Mean nearest-neighbour distance and density in crystals of space group Immm from calculations

I calculated the mean nearest-neighbour distance and density of 11 crystals of space group Immm with PET-OMat-S+D3(BJ). The program used was UPET. The results are collected in the table. The calculations did not produce the mean atomic mass. It was worked out from the formula.

| crystal | mean atomic mass (u) | mean nearest-neighbour distance (Å) | density (g/cm³) |
|---|---|---|---|
| Hf3SnO8 | 65.18 | 2.0823 | 8.6 |
| Sr2PdO3 | 54.94 | 2.1739 | 6.1 |
| Rb2PtTe2 | 124.24 | 3.0399 | 6.0 |
| Rb2PtSe2 | 104.79 | 2.8835 | 6.0 |
| Sc2InN3 | 41.13 | 2.2302 | 5.8 |
| Zr2TiO6 | 36.26 | 2.1252 | 5.8 |
| TaI2Cl2 | 101.13 | 2.5257 | 5.6 |
| Rb2PtS2 | 86.03 | 2.7655 | 5.5 |
| Mg2CdO3 | 34.84 | 2.1181 | 5.4 |
| GaO | 42.86 | 1.9680 | 5.2 |
| Sc2AlN3 | 26.49 | 2.1221 | 4.3 |

Of all crystals in the table, Rb2PtTe2 has the largest mean nearest-neighbour distance, at 3.0399 Å. GaO has the smallest mean nearest-neighbour distance, at 1.9680 Å. In most cases, a larger mean nearest-neighbour distance goes with a higher mean atomic mass. One exception can be seen when Sc2InN3 is compared with Hf3SnO8. Sc2InN3 has the larger mean nearest-neighbour distance, 2.2302 Å against 2.0823 Å. But its mean atomic mass is lower, 41.13 u against 65.18 u. In the series Rb2PtS2 2.7655 Å, Rb2PtSe2 2.8835 Å, Rb2PtTe2 3.0399 Å, one element is replaced by the next one down its group. Each step increases the mean nearest-neighbour distance.